# Crystals that contain magnesium: calculated minimum direct gaps

We calculated the minimum direct gaps of 9 crystals that contain magnesium with RPBE+D3 in GPAW 26.7.0. The table gives the values. The calculations started from crystal structures that had been relaxed with PBE. The mean atomic mass was taken from the chemical formula and was not calculated.

| crystal | structure | minimum direct gap (eV) | mean atomic mass (u) |
|---|---|---|---|
| Mg2Ga2O5 | P2_1/m | 2.748 | 29.78 |
| Mg2ZnO3 | C2/m | 3.296 | 27.00 |
| MgS | wurtzite | 3.450 | 28.18 |
| Mg2B2O5 | P-1 | 5.426 | 16.69 |
| MgZnSeS | P3m1 | 1.820 | 50.18 |
| MgZnSe2 | P6_3mc | 1.724 | 61.91 |
| MgCdSe2 | P6_3mc | 1.464 | 73.66 |
| MgHgSe2 | P6_3mc | 0.455 | 95.71 |
| Mg2Al2O5 | P-1 | 3.528 | 20.29 |

Crystals with a higher mean atomic mass mostly had a smaller minimum direct gap. MgS did not follow this tendency. Its mean atomic mass was higher than that of Mg2ZnO3 (28.18 u against 27.00 u), yet its minimum direct gap was larger, at 3.450 eV against 3.296 eV. A mean minimum direct gap of 1.366 eV was found for the 4 crystals that contain selenium, and one of 3.690 eV for all others.